Comparing crystals that contain carbon by density and formation energy

For 12 crystals that contain carbon, we calculated the density and formation energy with PET-MAD-S 1.6, using UPET 0.3.1, and gathered the results in the table. The mean atomic mass is not a calculated result. It follows directly from each crystal's formula.

| crystal | mean atomic mass (u) | density (g/cm³) | formation energy (eV/atom) |
|---|---|---|---|
| ZrHfC2 (P-6m2) | 73.4 | 9.5 | -0.8811 |
| SiC (WC type) | 20.0 | 3.8 | 1.0708 |
| CaCN2 (R-3m) | 20.0 | 2.3 | -1.0768 |
| Zr4HfCN4 (R3m) | 61.1 | 8.3 | -1.8167 |
| Si5GeC6 (P3m1) | 23.8 | 3.7 | -0.2179 |
| W4Si5C3 (Cm) | 76.0 | 10.5 | 0.3885 |
| ZrHfCN (Pm) | 73.9 | 9.9 | -1.5913 |
| Nb5Ge2SnC2 (R3m) | 75.3 | 7.0 | 0.1894 |
| Si4GeC (Pm) | 32.8 | 3.3 | 0.4756 |
| Al3InC3 (P-6m2) | 33.1 | 4.0 | 0.2024 |
| Mg2MoC2F (P-6m2) | 31.3 | 4.3 | -0.8441 |
| ZrTaC2 (P-6) | 74.0 | 9.1 | -0.2504 |

A higher mean atomic mass mostly comes with a higher density. Compare Nb5Ge2SnC2 with ZrHfC2. Nb5Ge2SnC2 has a higher mean atomic mass, 75.3 u against 73.4 u, and still its density, at 7.0 g/cm³, is lower than that of ZrHfC2, at 9.5 g/cm³. Why is Nb5Ge2SnC2 less dense than ZrHfC2 when its atoms are heavier? The larger volume per atom, 17.92 Å³ against 12.77 Å³, explains it. Density is simply mean atomic mass divided by volume per atom, and here the volume wins. Averaged over the 4 crystals that contain zirconium, the density is 9.2 g/cm³. Averaged over all the others, it is 4.9 g/cm³. W4Si5C3 has the highest density in the table, at 10.5 g/cm³, and CaCN2 the lowest, at 2.3 g/cm³.